**Table of maximum atomic spin moment, density of states near the Fermi level and degree of spin polarisation near the Fermi level for crystals of four elements**

I computed the maximum atomic spin moment, density of states near the Fermi level and degree of spin polarisation near the Fermi level of 16 crystals of four elements at the LDA level with FLEUR MaX-R8.1, and the table below summarizes the values. Prior to these calculations, the crystal structures were relaxed with PBEsol. Note on the mean atomic mass: it follows from the formula and does not depend on the calculations.

| crystal | structure | mean atomic mass (u) | max. spin moment of an atom (μB) | DOS within 0.2 eV of the Fermi level (states/eV per atom) | degree of spin polarisation (%) |
|---|---|---|---|---|---|
| DyTl2CuCl6 | Fm-3m | 84.8 | 4.723 | 1.8 | 99.9 |
| Al3CoNiRh | P4mm | 50.2 | 0.228 | 0.5 | 4.3 |
| MnFe2CoGe2 | P3m1 | 61.8 | 2.621 | 0.7 | 69.4 |
| Mn2CoNiGe2 | P-6m2 | 62.1 | 2.289 | 0.8 | 17.0 |
| FeNiPdPt | P2/m | 104.0 | 2.901 | 1.1 | 57.7 |
| FeCo3Cu3W | P-4m2 | 75.9 | 2.671 | 1.0 | 46.4 |
| TiCrCN | R3m | 31.5 | 0.528 | 0.7 | 36.3 |
| HfCrCN | P4/mmm | 64.1 | 1.767 | 0.7 | 44.5 |
| MnFeMo4B4 | P4/m | 53.8 | 1.497 | 0.6 | 5.7 |
| FeCoCuPd | Pmmm | 71.2 | 2.842 | 0.9 | 60.2 |
| MnCo3Sn3Pb | R3 | 99.4 | 2.255 | 0.9 | 54.5 |
| Fe3NiPtIr | P4mm | 102.3 | 2.675 | 1.4 | 27.4 |
| AlFePtRh | Pmmm | 95.2 | 2.883 | 1.0 | 66.2 |
| Mn2Ni4AuPd | Pmmm | 81.0 | 3.280 | 1.0 | 3.2 |
| Nb2CrCN2 | Imm2 | 46.3 | 1.533 | 0.5 | 1.1 |
| MnCoCu3Pd3 | P-4m2 | 78.0 | 3.725 | 1.1 | 70.1 |

The maximum atomic spin moment and the density of states near the Fermi level mostly rise together in this table: a larger maximum atomic spin moment usually goes with a higher density of states near the Fermi level. This does not hold for Mn2Ni4AuPd and Fe3NiPtIr. Although the maximum atomic spin moment of Mn2Ni4AuPd is larger (3.280 μB compared with 2.675 μB), its density of states near the Fermi level of 1.0 states/eV per atom is lower than the 1.4 states/eV per atom of Fe3NiPtIr. Averaged over the 4 crystals that contain copper, the maximum atomic spin moment is 3.490 μB. For the remaining crystals, the mean is 2.038 μB. The maximum atomic spin moment ranges from 0.228 μB for Al3CoNiRh to 4.723 μB for DyTl2CuCl6. Some of the crystals considered here exist only on paper, and these calculations do not establish whether they can be made.